## Computed values of band gap, maximum zone-centre phonon frequency without LO shift, Poisson's ratio and Debye temperature for crystals that contain oxygen

Every value in the table below is a calculated one: VASP was used with LDA to obtain the band gap, maximum zone-centre phonon frequency without LO shift, Poisson's ratio and Debye temperature of 10 crystals that contain oxygen.

```
crystal    structure  band gap (eV)  max. phonon at Γ, no LO shift (cm⁻¹)  Poisson's ratio  elastic Debye temperature (K)
YAlO3            R-3           4.71                                 686.9           0.3292                            576
Li2SO3            Cc           4.69                                 984.5           0.2779                            548
ScAlO3           R-3           4.45                                 707.1           0.2965                            790
CaZrO3          P3m1           3.56                                 630.1           0.3614                            457
BaCaHf2O6     P4/mmm           3.53                                 843.1           0.2805                            491
SrZr2PbO6       Pmm2           3.41                                 762.3           0.3120                            422
TaSbO5            Pm           1.47                                 904.7           0.3358                            452
NaRhO2          R-3m           1.22                                 543.6           0.2742                            527
LiHf2BiO6      Fm-3m           1.01                                 933.1           0.3030                            451
Au4S3O3           C2           0.24                                 546.2           0.3438                            228
```

Of all the crystals in the table, ScAlO3 has the highest Debye temperature, at 790 K, and Au4S3O3 the lowest Debye temperature, at 228 K. As a rule, though not without exceptions, the crystals whose Debye temperature is higher also have a larger band gap. Not every pair follows this pattern. Compare NaRhO2 and CaZrO3: NaRhO2 has the higher Debye temperature, 527 K to 457 K, and still its band gap, 1.22 eV, is smaller than the 3.56 eV of CaZrO3. Calculations of this kind do not tell us whether all of these crystals can actually be made, and some of them exist only on paper.